# Calculated change in volume per atom, maximum gap near the Fermi level and distance to the site's neighbours for point defects in crystals that contain germanium

This table lists the change in volume per atom, maximum gap near the Fermi level and distance to the site's neighbours of 11 point defects in crystals that contain germanium, calculated with PBE in Quantum ESPRESSO.

```
crystal       crystal structure                      defect  change in volume (%)  max. gap near the Fermi level (eV)  mean distance to neighbours (Å)
SiGeN2O                      Cm  Al-doped, cell of 30 atoms                   2.6                               3.154                           1.8312
Si5GeN8                     I-4  Al-doped, cell of 28 atoms                   1.5                               3.123                           1.8938
SiGe5N8                      Pm  Ga-doped, cell of 28 atoms                   1.0                               2.302                           1.8892
Mg4SiGeO8                  P3m1                      25% Ag                   7.1                               2.253                           2.3850
NaLiSi2Ge2N6                 Cm                     16.7% C                   2.6                               2.224                           1.8789
Si2GeN4                      Pm                    8.33% Sb                   3.1                               1.880                           2.0749
SiGe2PbO8                    C2                     12.5% N                   1.6                               1.764                           1.8991
HfGeO4                     Cmmm  Sb-doped, cell of 24 atoms                   4.1                               0.927                           2.1174
Si4Ge                      R-3m                    4.17% As                   0.4                               0.558                           2.4832
GeO2                     rutile  Cl-doped, cell of 24 atoms                   9.0                               0.467                           2.3172
GeSnTeS                     R3m  Sb-doped, cell of 28 atoms                  -0.2                               0.379                           2.6680
```

Al-doped SiGeN2O shows the largest maximum gap near the Fermi level in the set, 3.154 eV, while Sb-doped GeSnTeS shows the smallest, 0.379 eV. A larger maximum gap near the Fermi level goes, for most of the crystals, with a smaller distance to the site's neighbours.

One case that departs from this is Mg4SiGeO8 with 25% Ag, whose maximum gap near the Fermi level of 2.253 eV exceeds the 1.764 eV of SiGe2PbO8 with 12.5% N, while its distance to the site's neighbours of 2.3850 Å is larger than the 1.8991 Å of SiGe2PbO8 with 12.5% N. Mg4SiGeO8 with 25% Ag and NaLiSi2Ge2N6 with 16.7% C differ little in the maximum gap near the Fermi level, at 2.253 eV and 2.224 eV, but their distance to the site's neighbours, 2.3850 Å and 1.8789 Å, is distinctly different.